### Results for crystals that contain lithium: density of states near the Fermi level and Fermi velocity

Using FLEUR MaX-R8.1 with PBEsol, we computed the density of states near the Fermi level and Fermi velocity of 10 crystals that contain lithium. The table gives the values. All calculations started from structures that had been relaxed with PBE. The column for mean atomic mass came from the formula alone, not from the calculations.

```
crystal	DOS within 0.2 eV of the Fermi level (states/eV per atom)	mean Fermi velocity (×10⁵ m/s)	mean atomic mass (u)
Li3Fe (Cu3Au type)	1.4	1.85	19
Li2Zn (I4/mmm)	0.4	7.80	26
Ca2LiMg (Heusler)	1.1	4.39	28
LiCrRu2 (Heusler)	0.8	3.46	65
Li2LaIn (Heusler)	0.3	3.70	67
Li2AuGe (F-43m)	0.3	9.51	71
LiZnSn2 (P-3m1)	0.4	8.82	77
Li2CdPt (F-43m)	0.3	7.62	80
LiPd2Sn (Heusler)	0.4	8.40	85
LiHg (WC type)	0.4	9.25	104
```

As a tendency, a higher mean atomic mass went with a higher Fermi velocity in this table. An exception to this was found in Li2LaIn compared with Li2Zn: 67 u against 26 u for the mean atomic mass, which is higher for Li2LaIn, but 3.70 ×10⁵ m/s against 7.80 ×10⁵ m/s for the Fermi velocity, which is lower for Li2LaIn. Li2AuGe came out with the highest Fermi velocity, 9.51 ×10⁵ m/s, while Li3Fe had the lowest Fermi velocity, 1.85 ×10⁵ m/s.